Table of effective electron mass and lattice parameter c for crystals of space group P6_3/mmc that contain oxygen

The table lists the effective electron mass and lattice parameter c of 7 crystals of space group P6_3/mmc that contain oxygen. All values were calculated with LDA in CP2K.

```
crystal	electron mass (mₑ)	c (Å)
ScAlO3	0.72	11.931
AlCuO2	0.70	11.223
AlAgO2	0.52	12.113
GaCuO2	0.47	11.378
NaAlO2	0.37	12.104
GaAgO2	0.34	12.292
ScInO3	0.30	12.411
```

Where the effective electron mass is larger, the lattice parameter c is mostly smaller. Compare ScAlO3 with AlCuO2. With 0.72 mₑ against 0.70 mₑ, ScAlO3 has the larger effective electron mass. Its lattice parameter c, however, is larger, at 11.931 Å against 11.223 Å.